**Calculated lattice parameter a, Poisson's ratio, longitudinal speed of sound and minimum optical phonon frequency of crystals with the half-Heusler structure**

The values in this table are calculated lattice parameter a, Poisson's ratio, longitudinal speed of sound and minimum optical phonon frequency for 11 crystals with the half-Heusler structure, obtained with PET-OMat-S as implemented in UPET.

| crystal | a (Å) | Poisson's ratio | longitudinal speed of sound (km/s) | min. optical phonon at Γ (cm⁻¹) |
|---|---|---|---|---|
| TiCoP | 5.446 | 0.2676 | 7.48 | 302.9 |
| TiPdGe | 5.959 | 0.3195 | 5.41 | 202.6 |
| TaGaPt | 6.062 | 0.3350 | 4.32 | 170.6 |
| VOsSb | 6.086 | 0.4172 | 4.05 | 163.7 |
| HfPdGe | 6.139 | 0.3180 | 4.42 | 159.3 |
| ZrPdGe | 6.172 | 0.3219 | 5.01 | 176.6 |
| HfPtGe | 6.174 | 0.3297 | 4.23 | 161.1 |
| GaInPt | 6.274 | 0.3840 | 3.34 | 118.5 |
| NbInPt | 6.285 | 0.3254 | 4.55 | 172.4 |
| LiMgSb | 6.361 | 0.2982 | 4.12 | 127.5 |
| LaNiSb | 6.618 | 0.2973 | 4.27 | 117.4 |

TiCoP has the highest minimum optical phonon frequency, 302.9 cm⁻¹, while LaNiSb has the lowest, 117.4 cm⁻¹. Where the minimum optical phonon frequency is higher, the longitudinal speed of sound is mostly higher too. Compare VOsSb and LaNiSb: the minimum optical phonon frequency is 163.7 cm⁻¹ for VOsSb and 117.4 cm⁻¹ for LaNiSb, while the longitudinal speed of sound is 4.05 km/s and 4.27 km/s. So the crystal with the higher minimum optical phonon frequency here has the lower longitudinal speed of sound. The minimum optical phonon frequency decreases steadily in the series TiPdGe 202.6 cm⁻¹, ZrPdGe 176.6 cm⁻¹, HfPdGe 159.3 cm⁻¹.